## Mean nearest-neighbour distance and formation energy, computed for crystals of space group P-31m

VASP calculations with r2SCAN+rVV10 supplied the mean nearest-neighbour distance and formation energy of the 7 crystals of space group P-31m tabulated below.

| crystal | mean nearest-neighbour distance (Å) | formation energy (eV/atom) |
|---|---|---|
| PbSb2O6 | 2.0578 | -1.6718 |
| TiMo2S6 | 2.4071 | -1.0177 |
| InSiTe3 | 2.5720 | -0.2931 |
| AlGeTe3 | 2.5935 | -0.2920 |
| GaGeTe3 | 2.5988 | -0.1528 |
| InGeTe3 | 2.6318 | -0.2628 |
| TlGeTe3 | 2.6572 | -0.0789 |

A larger mean nearest-neighbour distance goes, on the whole, with a higher formation energy. InGeTe3 runs against this tendency: its mean nearest-neighbour distance of 2.6318 Å is larger than that of GaGeTe3 (2.5988 Å), yet its formation energy, -0.2628 eV/atom, is lower than the -0.1528 eV/atom of GaGeTe3. In this set the mean nearest-neighbour distance is largest for TlGeTe3 (2.6572 Å) and smallest for PbSb2O6 (2.0578 Å).